## Crystals that contain hafnium: formation energy, transverse speed of sound, elastic constant C11 and elastic constant C44

The table below lists formation energy, transverse speed of sound, elastic constant C11 and elastic constant C44 for 7 crystals that contain hafnium, calculated with MACE-MPA-0 in MACE.

```
crystal    structure  formation energy (eV/atom)  transverse speed of sound (km/s)  C11 (GPa)  C44 (GPa)
Hf8O13           R-3                      -3.241                             1.915      193.5      46.30
Hf2VCo        P4/mmm                      -0.136                             2.212      199.4      52.51
HfNbPb2O6     P4/mmm                      -2.391                             2.464      238.2      39.38
HfVC            P3m1                      -0.482                             2.531      277.4      41.65
Hf8BN3O4        R-3m                      -2.038                             2.590      336.4      90.92
HfOs       CsCl type                      -0.708                             2.552      386.0     117.72
HfNbO4          R-3m                      -3.045                             3.310      404.5     154.68
```

At the top of the formation energy range is Hf2VCo with -0.136 eV/atom. At the bottom is Hf8O13 with -3.241 eV/atom. Elastic constant C44 does not follow formation energy in any clear way across this table. The 4 crystals that contain oxygen have a mean formation energy of -2.679 eV/atom. The others average -0.442 eV/atom.